For 12 crystals that contain chlorine, the minimum direct gap, effective hole mass and effective electron mass were calculated with r2SCAN using VASP 6.6.1, and the results are given in the table. The calculations were carried out on structures that had already been relaxed with PBEsol. The mean atomic mass listed in the table is obtained from the formula alone, not from the calculations.

| crystal | structure | minimum direct gap (eV) | mean atomic mass (u) | hole mass (mₑ) | electron mass (mₑ) |
|---|---|---|---|---|---|
| Li5AgCl6 | P-3m1 | 4.15 | 29.61 | 3.617 | 0.814 |
| AlCuCl4 | P-42c | 3.26 | 38.72 | 2.816 | 0.410 |
| RbInBrCl | P4mm | 3.30 | 78.91 | 1.206 | 0.351 |
| IClO | R-3 | 1.73 | 59.45 | 1.170 | 0.678 |
| CaH2CS3Cl | C2/m | 0.64 | 23.22 | 1.107 | 0.704 |
| Rb3Sb2Cl9 | P321 | 2.67 | 58.50 | 0.778 | 0.925 |
| K3Sb2Cl9 | P321 | 2.90 | 48.56 | 0.755 | 0.945 |
| NaAgCl2 | P4/mmm | 3.99 | 50.44 | 0.685 | 0.321 |
| In2AuCl3 | P-3m1 | 1.53 | 88.83 | 0.591 | 0.317 |
| LiTl2BiCl6 | P4/mmm | 1.91 | 83.74 | 0.211 | 0.208 |
| Cs2Pb2I3Cl3 | P-4m2 | 1.88 | 116.73 | 0.181 | 0.383 |
| Cs2Sn2I3Cl3 | P-4m2 | 0.43 | 99.03 | 0.045 | 0.119 |

The largest effective electron mass in the table is found for K3Sb2Cl9 (0.945 mₑ), and the smallest effective electron mass for Cs2Sn2I3Cl3 (0.119 mₑ). Across the table, a higher mean atomic mass mostly coincides with a smaller effective electron mass. An exception to this tendency is provided by Rb3Sb2Cl9 and AlCuCl4: Rb3Sb2Cl9 has the higher mean atomic mass of the two (58.50 u against 38.72 u), yet its effective electron mass (0.925 mₑ) is larger than that of AlCuCl4 (0.410 mₑ). Calculations of this kind do not show whether all of these crystals can be made, and some of them exist only on paper.